For 6 fluorine-doped crystals, the substitution energy, distance to the site's neighbours and density of states near the Fermi level were calculated with PBEsol, using the unnamed code. The results are gathered in the table below.

| crystal | crystal structure | defect | substitution energy (eV) | mean distance to neighbours (Å) | DOS within 0.4 eV of the Fermi level (states/eV per atom) |
|---|---|---|---|---|---|
| Zr3O | P6_322 | F-doped, cell of 24 atoms | 2.1 | 2.333 | 0.684 |
| NbN | NiAs type | F-doped, cell of 36 atoms | 2.0 | 2.308 | 0.259 |
| CoPtO2 | R-3m | F-doped, cell of 28 atoms | 1.2 | 2.008 | 0.379 |
| CuSn3O4 | – | F-doped, sheet, cell of 32 atoms | -1.0 | 2.383 | 0.142 |
| CaCuO2 | P4/mmm | F-doped, cell of 32 atoms | -1.2 | 2.004 | 0.163 |
| Ba2CuO3 | Immm | F-doped, cell of 30 atoms | -1.5 | 2.304 | 0.113 |

There is a tendency in the table for the substitution energy to be higher where the density of states near the Fermi level is higher. F-doped CoPtO2 and F-doped NbN are one example that goes against this tendency. F-doped CoPtO2 has the higher density of states near the Fermi level (0.379 states/eV per atom against 0.259 states/eV per atom), but its substitution energy is lower: 1.2 eV against 2.0 eV. The 3 crystals that contain copper have a mean density of states near the Fermi level of 0.139 states/eV per atom, while the others average 0.441 states/eV per atom. The density of states near the Fermi level ranges from 0.113 states/eV per atom for F-doped Ba2CuO3 to 0.684 states/eV per atom for F-doped Zr3O. Each defect is neutral, and its energy is calculated for an exchange of atoms with the pure elements.